All values in the table are calculated. They cover the Poisson's ratio, density of states near the Fermi level, minimum optical phonon frequency and mean nearest-neighbour distance of 9 crystals of space group P4/mmm that contain boron and come from PBEsol runs in VASP.

```
crystal  Poisson's ratio  DOS within 0.2 eV of the Fermi level (states/eV per atom)  min. optical phonon at Γ (cm⁻¹)  mean nearest-neighbour distance (Å)
ZrHfB2            0.2882                                                       0.56                              141                               2.4121
ZrVB2             0.2534                                                       0.38                              202                               2.2764
Zr2BC             0.2391                                                       0.35                              193                               2.3778
TiTaB2            0.2498                                                       0.34                              201                               2.2625
ZrTaB2            0.2459                                                       0.32                              168                               2.3470
HfTaB2            0.2453                                                       0.31                              140                               2.3310
TaNbB2            0.2305                                                       0.20                              184                               2.2838
ScBN2             0.2467                                                       0.16                             -742                               2.0861
Cd3BN3            0.3782                                                       0.08                               49                               1.8938
```

The density of states near the Fermi level generally follows the minimum optical phonon frequency: where one is higher, the other is usually higher. Not every pair fits. TiTaB2 has a minimum optical phonon frequency of 201 cm⁻¹ and ZrHfB2 one of 141 cm⁻¹, yet the density of states near the Fermi level of TiTaB2 (0.34 states/eV per atom) is lower than that of ZrHfB2 (0.56 states/eV per atom). A negative frequency in this table marks an imaginary phonon mode, and a structure with one is not stable in this form.